## Computed maximum atomic spin moment and gap between filled and empty levels of point defects in crystals that contain gallium

The following table gives calculated maximum atomic spin moment and gap between filled and empty levels for 7 point defects in crystals that contain gallium. The calculations used PBE as implemented in Quantum ESPRESSO 7.5.

```
crystal    crystal structure                                      defect  max. spin moment of an atom (μB)  gap between filled and empty levels (eV)
Al2GaN3                 P3m1  Al vacancy (site 2 of 4), cell of 47 atoms                               0.5                                     0.118
ScGaN2                  R-3m                  Pb-doped, cell of 28 atoms                               0.2                                     0.139
Al2GaInN4                 Pm            N interstitial, cell of 33 atoms                               0.3                                     0.329
GaAlN2                  R-3m                                     7.14% C                               0.2                                     0.000
ScAlGa2N4              P-42m           Ga interstitial, cell of 33 atoms                               0.0                                     0.213
La2AlGaO6                R-3                  Hg-doped, cell of 40 atoms                               0.2                                     0.000
AlGa3O6                   R3                  Cd-doped, cell of 40 atoms                               0.1                                     0.000
```

The table shows no clear relation between the gap between filled and empty levels and the maximum atomic spin moment.